Point defects in crystals that contain oxygen: maximum atomic spin moment and density of states near the Fermi level

The table covers 12 point defects in crystals that contain oxygen. Each row gives the maximum atomic spin moment and density of states near the Fermi level as calculated with LDA in VASP.

```json
[
  {"crystal": "CdO", "crystal structure": "rock salt", "defect": "Cr-doped, cell of 32 atoms", "max. spin moment of an atom (μB)": 2.76, "DOS within 0.4 eV of the Fermi level (states/eV per atom)": 0.058},
  {"crystal": "Sr2TiNbO6", "crystal structure": "P4/mmm", "defect": "Co-doped, cell of 40 atoms", "max. spin moment of an atom (μB)": 2.04, "DOS within 0.4 eV of the Fermi level (states/eV per atom)": 0.204},
  {"crystal": "TiMnIn2O6", "crystal structure": "P-6m2", "defect": "Sn-doped, cell of 30 atoms", "max. spin moment of an atom (μB)": 3.19, "DOS within 0.4 eV of the Fermi level (states/eV per atom)": 0.229},
  {"crystal": "Zn3CuO4", "crystal structure": "C2/m", "defect": "8.33% Fe", "max. spin moment of an atom (μB)": 3.62, "DOS within 0.4 eV of the Fermi level (states/eV per atom)": 0.352},
  {"crystal": "CoPdO2", "crystal structure": "R-3m", "defect": "14.3% Fe", "max. spin moment of an atom (μB)": 0.84, "DOS within 0.4 eV of the Fermi level (states/eV per atom)": 0.411},
  {"crystal": "InFeO3", "crystal structure": "P6_3/mmc", "defect": "Fe vacancy, cell of 29 atoms", "max. spin moment of an atom (μB)": 2.48, "DOS within 0.4 eV of the Fermi level (states/eV per atom)": 0.463},
  {"crystal": "VMnO4", "crystal structure": "Cmmm", "defect": "Pt-doped, cell of 24 atoms", "max. spin moment of an atom (μB)": 2.33, "DOS within 0.4 eV of the Fermi level (states/eV per atom)": 0.476},
  {"crystal": "Sr2FeCoO6", "crystal structure": "Fm-3m", "defect": "Co-on-Fe antisite, cell of 40 atoms", "max. spin moment of an atom (μB)": 2.52, "DOS within 0.4 eV of the Fermi level (states/eV per atom)": 0.485},
  {"crystal": "TiVO4", "crystal structure": "Cmmm", "defect": "V-on-Ti antisite, cell of 24 atoms", "max. spin moment of an atom (μB)": 0.92, "DOS within 0.4 eV of the Fermi level (states/eV per atom)": 0.501},
  {"crystal": "VO2", "crystal structure": "P4_2/mnm", "defect": "Cr-doped, cell of 24 atoms", "max. spin moment of an atom (μB)": 1.79, "DOS within 0.4 eV of the Fermi level (states/eV per atom)": 0.648},
  {"crystal": "Li2FeNiO4", "crystal structure": "I-4m2", "defect": "Fe-on-Li antisite (site 1 of 2), cell of 32 atoms", "max. spin moment of an atom (μB)": 2.11, "DOS within 0.4 eV of the Fermi level (states/eV per atom)": 0.661},
  {"crystal": "CoO", "crystal structure": "R-3m", "defect": "Fe-doped, cell of 28 atoms", "max. spin moment of an atom (μB)": 3.13, "DOS within 0.4 eV of the Fermi level (states/eV per atom)": 0.761}
]
```

Of all entries, Zn3CuO4 with 8.33% Fe has the largest maximum atomic spin moment (3.62 μB), while the maximum atomic spin moment of CoPdO2 with 14.3% Fe is smallest (0.84 μB). There is no clear trend between the density of states near the Fermi level and the maximum atomic spin moment here. Of these crystals, 3 contain vanadium. Their mean maximum atomic spin moment is 1.68 μB, while the others have a mean of 2.52 μB.